The substitution energy and change in volume per atom of 19 point defects in crystals that contain copper are given below. Each value is a calculated result. The calculations used PBEsol in VASP 6.6.1.

<table>
<tr><th>crystal</th><th>crystal structure</th><th>defect</th><th>substitution energy (eV)</th><th>change in volume (%)</th></tr>
<tr><td>AlCuO2</td><td>R-3m</td><td>Zn-doped, +0.8% biaxial strain in the (0001) plane, cell of 28 atoms</td><td>4.79</td><td>0.143</td></tr>
<tr><td>Ba2LaCu3O6</td><td>P4/mmm</td><td>Rb-doped, cell of 24 atoms</td><td>3.47</td><td>-0.447</td></tr>
<tr><td>Al7CuRu8</td><td>I4/mmm</td><td>In-doped, cell of 32 atoms</td><td>1.98</td><td>1.597</td></tr>
<tr><td>La3CuGeSe7</td><td>P6_3</td><td>P-doped, cell of 24 atoms</td><td>1.98</td><td>-1.281</td></tr>
<tr><td>AlInCu2O4</td><td>R-3m</td><td>Cd-doped, cell of 32 atoms</td><td>1.91</td><td>-0.025</td></tr>
<tr><td>Al6CuPt</td><td>P4/mmm</td><td>In-doped, cell of 32 atoms</td><td>0.62</td><td>1.868</td></tr>
<tr><td>NiCu2</td><td>fluorite</td><td>Mn-doped, cell of 24 atoms</td><td>0.54</td><td>1.611</td></tr>
<tr><td>VCu3Se4</td><td>P-43m</td><td>Te-doped, cell of 32 atoms</td><td>0.54</td><td>1.023</td></tr>
<tr><td>CuS</td><td>P4_2/mmc</td><td>Ag-doped, cell of 32 atoms</td><td>0.33</td><td>1.389</td></tr>
<tr><td>Al3Cu2</td><td>I4/mmm</td><td>Si-doped, cell of 25 atoms</td><td>0.27</td><td>-0.475</td></tr>
<tr><td>Al4CuPt</td><td>R-3m</td><td>Ga-doped, cell of 24 atoms</td><td>0.17</td><td>-0.049</td></tr>
<tr><td>Cu2HgSiS4</td><td>Pmn2_1</td><td>In-doped, cell of 32 atoms</td><td>0.11</td><td>0.836</td></tr>
<tr><td>CdCu2SnTe4</td><td>I-42m</td><td>Ag-doped, cell of 32 atoms</td><td>0.08</td><td>1.341</td></tr>
<tr><td>InCuTeS</td><td>R3m</td><td>Ni-doped, cell of 28 atoms</td><td>0.01</td><td>-0.709</td></tr>
<tr><td>Zr2CuSb3</td><td>P-4m2</td><td>As-doped, cell of 24 atoms</td><td>-0.17</td><td>-1.423</td></tr>
<tr><td>BaCu2As2</td><td>I4/mmm</td><td>Co-doped, cell of 25 atoms</td><td>-0.20</td><td>-0.390</td></tr>
<tr><td>ZnCu2GeTe4</td><td>I-42m</td><td>In-doped, cell of 32 atoms</td><td>-0.58</td><td>0.857</td></tr>
<tr><td>Cu2ZnSnS4</td><td>I-42m</td><td>Al-doped, cell of 32 atoms</td><td>-1.60</td><td>-1.808</td></tr>
<tr><td>GaCuO2</td><td>P6_3/mmc</td><td>Ti-doped, cell of 32 atoms</td><td>-1.88</td><td>1.178</td></tr>
</table>

Knowing the substitution energy does not help to predict the change in volume per atom for these crystals. Of all crystals here, In-doped Al6CuPt has the largest change in volume per atom. Its value is 1.868 %. The smallest change in volume per atom is that of Al-doped Cu2ZnSnS4, at -1.808 %.

Defects are taken as neutral. The reference for exchanged atoms is the pure elements.